### Computed surface energy, band gap, mean nearest-neighbour distance and ionisation energy of films that contain nitrogen

What follows is a table of 6 films that contain nitrogen with their surface energy, band gap, mean nearest-neighbour distance and ionisation energy. None of the values is measured. All were calculated at the PW91 level using SIESTA 5.4.2.

```
crystal,crystal structure,film,surface energy (J/m²),band gap (eV),mean nearest-neighbour distance (Å),ionisation energy (eV)
Al2PN(11-20),R3m,3.4 Å,0.51,2.74,1.950,5.77
In2PN(11-20),P3m1,7.8 Å,0.42,0.71,2.252,5.26
LaVN2F2(110),Imma,5.3 Å,0.60,1.65,1.889,5.24
Li2SnN2(10-11),P-3m1,7.6 Å,0.82,1.06,2.146,3.77
LaCuNCl(11-20),R3m,8.0 Å,0.58,1.90,2.022,3.44
Li2HfN2(10-11),P-3m1,7.5 Å,2.04,0.92,1.959,2.99
```

There is an inverse tendency here: a higher ionisation energy usually comes with a lower surface energy. The tendency does not always hold. For Al2PN(11-20) the ionisation energy is 5.77 eV, for In2PN(11-20) it is 5.26 eV. The surface energy of Al2PN(11-20) is 0.51 J/m², which is higher than the 0.42 J/m² of In2PN(11-20). The highest surface energy in the table belongs to Li2HfN2(10-11), at 2.04 J/m², and the lowest to In2PN(11-20), at 0.42 J/m².